### Calculated effective electron mass and effective hole mass of crystals that contain lead

The table below lists the effective electron mass and effective hole mass of 11 crystals that contain lead, calculated with PBE in CP2K. The crystal structures were relaxed beforehand with r2SCAN. No calculation is involved in the mean atomic mass, which is obtained from the formula of each crystal.

```
crystal               electron mass (mₑ)  mean atomic mass (u)  hole mass (mₑ)
ZrIn2PbO6 (R32)                     0.85                    62            1.91
CaTi2PbO6 (P4/mmm)                  0.61                    44            0.47
SrTi2PbO6 (P4/mmm)                  0.61                    49            0.48
Ba2TiPbO6 (Amm2)                    0.50                    63            1.24
Sr2TiPbO6 (Amm2)                    0.50                    53            1.30
MgSc2PbO6 (Imm2)                    0.41                    42            1.11
Zr2Pb3O7 (I4/mmm)                   0.39                    76            0.52
BaSrHfPbO6 (F-43m)                  0.33                    71            1.25
ZrTiPb2O6 (P4/mmm)                  0.27                    65            0.44
Pb2OF2 (Cmmm)                       0.20                    94            0.71
Ba4Sn5PbO15 (P4/mmm)                0.17                    64            1.82
```

At 0.85 mₑ, ZrIn2PbO6 has the largest effective electron mass in the table, and Ba4Sn5PbO15, at 0.17 mₑ, has the smallest. Crystals with a larger effective electron mass generally have a lower mean atomic mass. Compared with MgSc2PbO6, ZrIn2PbO6 has a larger effective electron mass (0.85 mₑ versus 0.41 mₑ) but a higher mean atomic mass (62 u versus 42 u), contrary to the general pattern.